# Crystals with the cubic perovskite structure: calculated formation energy, bulk modulus and Poisson's ratio

For 6 crystals with the cubic perovskite structure, the formation energy, bulk modulus and Poisson's ratio listed here were calculated with PBEsol, using ABINIT. Unlike the other columns, the mean atomic mass comes from the formula, not from the calculations.

```
crystal  formation energy (eV/atom)  bulk modulus (GPa)  Poisson's ratio  mean atomic mass (u)
LiMgF3                      -3.0891                75.0            0.263                 17.65
KSnF3                       -2.3769                44.1            0.360                 42.96
ZrGeO3                      -2.0853               170.5            0.321                 42.37
RbSnF3                      -2.4120                45.1            0.348                 52.23
NaMgF3                      -3.1864                74.8            0.251                 20.86
CsSnF3                      -2.4528                46.6            0.332                 61.72
```

Where the bulk modulus is higher, the Poisson's ratio is usually lower. An exception appears with ZrGeO3 and NaMgF3. Although ZrGeO3 has the higher bulk modulus (170.5 GPa against 74.8 GPa), its Poisson's ratio of 0.321 is higher than the 0.251 of NaMgF3.